Density and volume per atom across crystals that contain aluminium

The numbers below are calculated, not measured: density and volume per atom for 12 crystals that contain aluminium, obtained with PET-OMat-S in UPET. Keep in mind that the mean atomic mass comes from the formula, not from the calculations.

```
crystal             density (g/cm³)  volume per atom (Å³)  mean atomic mass (u)
Al3AsPN (Imm2)                3.186                17.446                    33
Al2BN3 (P3m1)                 3.231                 9.146                    18
ScAl5N6 (P-4m2)               3.238                11.277                    22
ScAl3N4 (P-43m)               3.250                11.618                    23
Al2O3 (Pna2_1)                3.659                 9.254                    20
Al5Ga5As2C6 (P3m1)            4.559                14.275                    39
Ti2AlGaO6 (R3)                4.691                10.210                    29
Al4GaHgSe8 (F-43m)            5.088                23.546                    72
Al2Cu3 (C2/m)                 6.243                13.012                    49
Al5CuAg4 (P-6m2)              6.465                16.180                    63
TiAlCoIr (Pmmm)               9.905                13.662                    82
TiTa2AlCo8 (P3m1)            10.205                12.315                    76
```

In this set, Al4GaHgSe8 has the largest volume per atom, 23.546 Å³, and Al2BN3 the smallest, 9.146 Å³. As a rough rule, crystals with a larger volume per atom here also tend to have a higher mean atomic mass, though not in every case. Compare Al3AsPN with TiTa2AlCo8. Although Al3AsPN has the larger volume per atom, 17.446 Å³ against 12.315 Å³, its mean atomic mass of 33 u is lower than that of TiTa2AlCo8, 76 u.